Here we look at 7 crystals that contain tellurium. Their Young's modulus, bulk modulus and Debye temperature, given in the table, come from calculations with Stillinger-Weber carried out in LAMMPS 22 Jul 2025. Unlike the other columns, the mean atomic mass needs no calculation of this kind, since it follows from the formula.

| crystal | structure | Young's modulus (GPa) | bulk modulus (GPa) | mean atomic mass (u) | elastic Debye temperature (K) |
|---|---|---|---|---|---|
| Hg4Te3Se | P-4m2 | 41 | 44.39 | 158.02 | 143.72 |
| Zn2Hg3Te5 | Imm2 | 45 | 47.14 | 137.05 | 161.61 |
| ZnCdHg2Te4 | I-42m | 46 | 44.88 | 136.17 | 164.18 |
| Zn2Hg2Te3S | Pmm2 | 51 | 56.54 | 118.35 | 181.55 |
| ZnCd3Te4 | P-43m | 53 | 45.46 | 114.13 | 195.47 |
| ZnCd3Te4 | Pm | 53 | 45.33 | 114.13 | 194.78 |
| Zn6Te5Se | P31m | 62 | 59.71 | 92.44 | 226.79 |

Of all the crystals in the table, Zn6Te5Se has the highest Young's modulus, 62 GPa, and Hg4Te3Se the lowest, 41 GPa. Among the crystals, 4 contain mercury. Their mean Young's modulus is 46 GPa, against 56 GPa for the others.